# Calculated surface energy and mean nearest-neighbour distance for films with (11-20) faces

For 9 films with (11-20) faces, the table gives the surface energy and mean nearest-neighbour distance as calculated with PET-OMAD-S. The calculations were run in UPET.

```
crystal           crystal structure   film  surface energy (J/m²)  mean nearest-neighbour distance (Å)
Mg2Cd3Te5(11-20)                R3m  9.2 Å                   0.28                                 2.76
MgCdTe2(11-20)                  R3m  9.2 Å                   0.29                                 2.75
CsCd4P3(11-20)                 R-3m  4.3 Å                   0.41                                 2.62
ZnS(11-20)                 wurtzite  9.5 Å                   0.46                                 2.28
CdSn2As2(11-20)                R-3m  4.0 Å                   0.50                                 2.62
ZrTiC(11-20)                    R3m  6.4 Å                   2.46                                 2.08
ZrHfN2(11-20)                 P-6m2  4.7 Å                   2.55                                 2.09
TiNbC2(11-20)                  R-3m  7.7 Å                   3.65                                 2.10
Re3N(11-20)                   P-6m2  4.2 Å                   3.73                                 2.13
```

The smallest mean nearest-neighbour distance belongs to ZrTiC(11-20), at 2.08 Å. The largest belongs to Mg2Cd3Te5(11-20), at 2.76 Å. As a rule, a larger mean nearest-neighbour distance goes with a lower surface energy in this table, with some exceptions. Compare Re3N(11-20) and ZrTiC(11-20): the mean nearest-neighbour distance is larger for Re3N(11-20) (2.13 Å, against 2.08 Å), but the surface energy is higher (3.73 J/m², against 2.46 J/m²).